This table reports calculated volume per atom, density and formation energy for 9 crystals of space group Im-3. The calculations used PET-OMAD-S in UPET.

```
crystal    volume per atom (Å³)  density (g/cm³)  formation energy (eV/atom)
LaRu4P12                  15.26              5.9                       −0.76
LaRu4As12                 18.07              7.8                       −0.49
LaRu4Sb12                 23.36              8.4                       −0.35
SrOs4Sb12                 23.88              9.4                       −0.14
CaOs4Sb12                 23.79              9.3                       −0.11
YOs4Sb12                  23.64              9.5                       −0.11
Al12Mo                    16.43              3.3                       −0.10
NbAl12                    16.89              3.2                       −0.09
Al12W                     16.46              3.9                       −0.06
```

In most cases, the density is higher where the volume per atom is larger. NbAl12 and LaRu4P12 run counter to this trend. The volume per atom is 16.89 Å³ for NbAl12 and 15.26 Å³ for LaRu4P12, whereas the density is 3.2 g/cm³ and 5.9 g/cm³, so that the density of NbAl12 is lower despite its larger volume per atom. For a crystal, the density in g/cm³ equals 1.6605 times the mean atomic mass in u divided by the volume per atom in Å³. For LaRu4P12 15.26 Å³, LaRu4As12 18.07 Å³, LaRu4Sb12 23.36 Å³, which differ only in one element taken down a group, the volume per atom grows steadily.